### Crystals that contain arsenic compared by minimum direct gap, density and mean nearest-neighbour distance

For 16 crystals that contain arsenic, the following table gives the minimum direct gap, density and mean nearest-neighbour distance as calculated with r2SCAN in GPAW 26.7.0.

```
crystal,minimum direct gap (eV),density (g/cm³),mean nearest-neighbour distance (Å)
Na3AsS4 (I-43m),1.935,2.6,2.446
AlB2AsP2 (P3m1),1.760,3.4,2.075
KAs4ClO6 (P6/mmm),3.993,3.6,2.063
Al3As2N (Imm2),0.335,3.8,2.100
Al5BAs6 (P3m1),0.453,3.8,2.363
Al3Ga2BAs6 (P3m1),0.284,4.4,2.362
Ga3AsP2 (P3m1),1.688,4.5,2.385
Al2InSbAs2 (I-4m2),1.137,4.6,2.547
Ga2AsP (P-4m2),1.548,4.7,2.403
AlGa3In2As6 (Cm),0.719,5.1,2.483
AlGa3In2As6 (P3m1),0.455,5.1,2.483
AlGa4In3As8 (Pm),0.332,5.2,2.489
Ga5BAs6 (P3m1),0.194,5.2,2.358
Ga2InAs3 (Cmc2_1),0.654,5.4,2.487
Ga3AgAs2Te2 (P-4m2),0.272,5.6,2.555
TiRhAs (half-Heusler),1.993,7.4,2.541
```

If you sort the crystals by density, the mean nearest-neighbour distance generally climbs along with it, if not at every single step. Not all crystals follow this pattern. The density is higher for Ga5BAs6 (5.2 g/cm³) than for Na3AsS4 (2.6 g/cm³), whereas the mean nearest-neighbour distance of Ga5BAs6 (2.358 Å) is smaller than that of Na3AsS4 (2.446 Å). Looking down the density column, the largest value belongs to TiRhAs (7.4 g/cm³) and the smallest to Na3AsS4 (2.6 g/cm³).